**Substitution energy and maximum gap near the Fermi level of tin-doped crystals from calculation**

For 8 tin-doped crystals, we calculated the substitution energy and maximum gap near the Fermi level with PBEsol, using VASP 6.6.1. The results are given below.

| crystal | crystal structure | defect | substitution energy (eV) | max. gap near the Fermi level (eV) |
|---|---|---|---|---|
| GaAl3N4 | P-42m | Sn-doped, −3% biaxial strain in the (001) plane, cell of 32 atoms | 3.544 | 2.97 |
| Ga2O3 | R-3c | Sn-doped, cell of 40 atoms | 2.428 | 2.24 |
| ScAlN2 | R-3m | Sn-doped, cell of 28 atoms | 4.043 | 0.92 |
| AlAs | zinc blende | Sn-doped, cell of 32 atoms | 2.300 | 0.88 |
| Al4As3P | Amm2 | Sn-doped, cell of 32 atoms | 2.402 | 0.59 |
| GaAlP2 | R3m | Sn-doped, +4.5% biaxial strain in the (0001) plane, cell of 28 atoms | 2.327 | 0.35 |
| Si7Ge3 | R3m | Sn-doped, cell of 30 atoms | 0.447 | 0.32 |
| BiFeO3 | R3c | Sn-doped, cell of 30 atoms | -0.050 | 0.30 |

Where the substitution energy is higher, the maximum gap near the Fermi level is usually larger too. Compared with Sn-doped GaAl3N4, Sn-doped ScAlN2 has a higher substitution energy (4.043 eV against 3.544 eV) but a smaller maximum gap near the Fermi level (0.92 eV against 2.97 eV), contrary to the trend.

Sn-doped ScAlN2 has the highest substitution energy in the table, and Sn-doped BiFeO3 has the lowest substitution energy. Crystals that contain aluminium, 5 in number, have a mean substitution energy of 2.923 eV, whereas the others have one of 0.942 eV.

Each defect is neutral, and its energy refers to exchange of atoms with the pure elements.